**Results for films with (100) faces that contain phosphorus: mean nearest-neighbour distance and surface energy**

The table below contains 10 films with (100) faces that contain phosphorus, together with their mean nearest-neighbour distance and surface energy as calculated in UPET with PET-OMat-S.

```
crystal,crystal structure,film,mean nearest-neighbour distance (Å),surface energy (J/m²)
In3SbP2(100),I-4m2,6.5 Å,2.6291,0.48
ScCu2PS2(100),I4/mmm,3.7 Å,2.2866,0.58
Al2GaAs2P(100),Imm2,5.9 Å,2.4181,0.74
AlGa2P2N(100),Imm2,7.2 Å,2.1282,0.78
Al3AsP2(100),I-4m2,5.9 Å,2.3765,0.86
CoP2(100),P2_1/c,10.1 Å,2.1882,1.00
LaNi2P2(100),I4/mmm,4.0 Å,2.3267,1.18
ZrNiP2(100),P4/nmm,3.6 Å,2.3190,1.40
CaMnCoP2(100),I-4m2,5.7 Å,2.3542,1.51
NbP(100),I4_1md,10.0 Å,2.4919,2.56
```

The highest surface energy in the table belongs to NbP(100), at 2.56 J/m², and the lowest to In3SbP2(100), at 0.48 J/m². The mean nearest-neighbour distance and the surface energy show no clear relation in this table.